For 13 crystals of four elements we now have formation energy, elastic constant C11, volume per atom and density, calculated at the PET-OMAD-S level in UPET. They are all in the table.

```json
[
  {"crystal": "Zn4GaHgOs2 (R-3m)", "formation energy (eV/atom)": 0.3729, "C11 (GPa)": 228, "volume per atom (Å³)": 14.383, "density (g/cm³)": 13.165},
  {"crystal": "HfAlTlP2 (P-4m2)", "formation energy (eV/atom)": -0.2307, "C11 (GPa)": 31, "volume per atom (Å³)": 24.321, "density (g/cm³)": 6.442},
  {"crystal": "NaLiPdH4 (I-4m2)", "formation energy (eV/atom)": -0.2825, "C11 (GPa)": 55, "volume per atom (Å³)": 11.053, "density (g/cm³)": 3.013},
  {"crystal": "SrAg4SbAs (R3m)", "formation energy (eV/atom)": -0.3102, "C11 (GPa)": 121, "volume per atom (Å³)": 21.240, "density (g/cm³)": 7.994},
  {"crystal": "TiAlAgRu (F-43m)", "formation energy (eV/atom)": -0.3454, "C11 (GPa)": 180, "volume per atom (Å³)": 14.708, "density (g/cm³)": 8.010},
  {"crystal": "SnPb2Te2S (P-3m1)", "formation energy (eV/atom)": -0.3926, "C11 (GPa)": 75, "volume per atom (Å³)": 29.968, "density (g/cm³)": 7.576},
  {"crystal": "Mg3Cu2P2S (P4/mmm)", "formation energy (eV/atom)": -0.5882, "C11 (GPa)": 145, "volume per atom (Å³)": 15.653, "density (g/cm³)": 3.899},
  {"crystal": "Zr2ZnCuSi4 (P-4m2)", "formation energy (eV/atom)": -0.5958, "C11 (GPa)": 230, "volume per atom (Å³)": 15.338, "density (g/cm³)": 5.734},
  {"crystal": "AlBPN (P3m1)", "formation energy (eV/atom)": -0.8040, "C11 (GPa)": 333, "volume per atom (Å³)": 11.413, "density (g/cm³)": 3.011},
  {"crystal": "Y2AlGa2N5 (I-4m2)", "formation energy (eV/atom)": -1.0072, "C11 (GPa)": 267, "volume per atom (Å³)": 13.536, "density (g/cm³)": 5.082},
  {"crystal": "Ca4SiIBr3 (P-43m)", "formation energy (eV/atom)": -1.2265, "C11 (GPa)": 46, "volume per atom (Å³)": 36.759, "density (g/cm³)": 2.786},
  {"crystal": "SrLi4Se2I2 (P4/mmm)", "formation energy (eV/atom)": -1.3703, "C11 (GPa)": 43, "volume per atom (Å³)": 27.328, "density (g/cm³)": 3.559},
  {"crystal": "Zr2HfNb2N5 (R3m)", "formation energy (eV/atom)": -1.6524, "C11 (GPa)": 428, "volume per atom (Å³)": 11.175, "density (g/cm³)": 9.165}
]
```

On the whole, crystals with a larger volume per atom have a lower elastic constant C11, though not every pair follows this. Compare Zr2ZnCuSi4 with NaLiPdH4: volume per atom is 15.338 Å³ and 11.053 Å³, elastic constant C11 is 230 GPa and 55 GPa. So Zr2ZnCuSi4 has the larger volume per atom but the higher elastic constant C11. Zr2HfNb2N5 comes out with the highest elastic constant C11, 428 GPa. The lowest elastic constant C11 belongs to HfAlTlP2, at 31 GPa.